Calculated density of states near the Fermi level, lattice parameter a and net spin moment per atom of crystals of space group R3c

Using VASP, we computed the density of states near the Fermi level, lattice parameter a and net spin moment per atom of 6 crystals of space group R3c at the PBE level. The results are listed in the table.

| crystal | DOS within 0.2 eV of the Fermi level (states/eV per atom) | a (Å) | net moment per atom (μB) |
|---|---|---|---|
| MnRuO3 | 0.40 | 5.014 | 0.600 |
| VInO3 | 0.65 | 5.346 | 0.399 |
| NiBiO3 | 0.37 | 5.507 | 0.146 |
| MnGeS3 | 0.57 | 6.142 | 0.006 |
| MnGeSe3 | 0.67 | 6.568 | 0.002 |
| YFeO3 | 0.65 | 5.417 | 0.000 |

For the majority of entries, a crystal whose net spin moment per atom is larger than that of another has a smaller lattice parameter a. Comparing MnGeS3 and YFeO3 shows a deviation from this behaviour, since MnGeS3 combines a larger net spin moment per atom (0.006 μB against 0.000 μB) with a lattice parameter a that is larger (6.142 Å against 5.417 Å).